**Table of density, Young's modulus and mean nearest-neighbour distance for crystals that contain lead**

The table lists the density, Young's modulus and mean nearest-neighbour distance of 13 crystals that contain lead, as calculated with SevenNet-0+D3(BJ) in SevenNet.

```
crystal,structure,density (g/cm³),Young's modulus (GPa),mean nearest-neighbour distance (Å)
TaPbSbO6,F-43m,8.0,163.80,2.0754
ZrSn2PbO8,Cmm2,7.0,183.28,2.0972
MgPbO2,P4mm,6.4,44.08,2.1003
Zr2SnPbO8,Cmm2,6.6,181.54,2.1063
SrHf2PbO6,Imm2,9.0,203.77,2.1737
Sr2SnPbO6,C2/m,6.9,130.65,2.1744
In2Pb2O5,Ima2,8.2,77.10,2.1806
Ba2TiPbO6,P4/mmm,7.2,198.64,2.1976
La2ZrPbO6,P2_1/c,6.8,90.19,2.2255
Ba2HfPbO6,P4/mmm,8.2,200.47,2.2780
Ba3ZrPb2O9,P-3m1,7.4,168.34,2.3034
Cs2GePbCl6,Fm-3m,3.8,26.01,2.9036
CsPbI3,cubic perovskite,4.8,14.63,3.4118
```

Among these crystals, the Young's modulus of SrHf2PbO6 is the highest, at 203.77 GPa. That of CsPbI3 is the lowest, at 14.63 GPa. Crystals with a higher Young's modulus tend to have a higher density as well. An exception is found in Zr2SnPbO8 and In2Pb2O5: although the Young's modulus of Zr2SnPbO8 is higher (181.54 GPa against 77.10 GPa), its density is lower than that of In2Pb2O5 (6.6 g/cm³ against 8.2 g/cm³). For the 3 crystals that contain barium, the Young's modulus averages 189.15 GPa. The other crystals average 111.50 GPa.